# Results: longitudinal speed of sound and transverse speed of sound for crystals of space group P-6m2 that contain silver

The table below lists the longitudinal speed of sound and transverse speed of sound of 15 crystals of space group P-6m2 that contain silver, which I calculated with EAM in LAMMPS 22 Jul 2025.

| crystal | longitudinal speed of sound (km/s) | transverse speed of sound (km/s) |
|---|---|---|
| AlCo2Ag | 5.0 | 2.48 |
| Co6NiAg | 5.1 | 2.46 |
| TiCo2Ag | 5.0 | 2.44 |
| Co3Ag | 4.9 | 2.36 |
| Co2AgPd | 4.8 | 2.24 |
| Co2CuAg | 4.7 | 2.19 |
| Cu7Ag | 4.6 | 2.11 |
| CoAg3 | 4.2 | 2.02 |
| AlAg | 4.4 | 2.02 |
| CoCuAg2 | 4.3 | 2.01 |
| NiAg3 | 3.9 | 1.86 |
| CoCu2Ag | 4.2 | 1.84 |
| Ag3Pd | 3.8 | 1.80 |
| NiAg9 | 3.8 | 1.77 |
| AgAu2Pt | 3.3 | 1.38 |

As a rule in this table, a higher transverse speed of sound goes together with a higher longitudinal speed of sound. CoAg3 and CoCuAg2 go against this. CoAg3 has the higher transverse speed of sound of the two, 2.02 km/s compared with 2.01 km/s, but its longitudinal speed of sound, 4.2 km/s, is lower than the 4.3 km/s of CoCuAg2. Of all entries, Co6NiAg comes out with the highest longitudinal speed of sound (5.1 km/s). The lowest longitudinal speed of sound is that of AgAu2Pt, at 3.3 km/s.